The table below lists the maximum gap near the Fermi level and maximum atomic spin moment of 9 point defects in crystals that contain lithium, all calculated with LDA in Quantum ESPRESSO 7.5. The crystal structures entering these calculations had been relaxed with PBEsol in a prior step.

```
crystal    crystal structure                        defect  max. gap near the Fermi level (eV)  max. spin moment of an atom (μB)
Li2AlFeO4             Pmn2_1     S-doped, cell of 32 atoms                                 0.7                              3.55
Li3CrO4               Pmn2_1                       12.5% F                                 2.5                              1.35
LiNbO3                   R3c  Nb vacancy, cell of 39 atoms                                 2.2                              0.81
Li2SiO3               Cmc2_1  Si vacancy, cell of 35 atoms                                 4.1                              0.52
Li4PH                 I4_1/a     C-doped, cell of 24 atoms                                 0.6                              0.43
Li2AlGaO4               C2/m  Al vacancy, cell of 31 atoms                                 4.6                              0.35
LiNO3                   R-3c   N vacancy, cell of 39 atoms                                 1.1                              0.28
Li3BS3                  Pnma    Ge-doped, cell of 28 atoms                                 1.6                              0.16
Na2LiN3O6               Imm2  Na vacancy, cell of 23 atoms                                 1.6                              0.14
```

Among these crystals, the Al vacancy in Li2AlGaO4 has the largest maximum gap near the Fermi level, at 4.6 eV, while C-doped Li4PH has the smallest, at 0.6 eV. There is no evident connection here between the maximum atomic spin moment and the maximum gap near the Fermi level.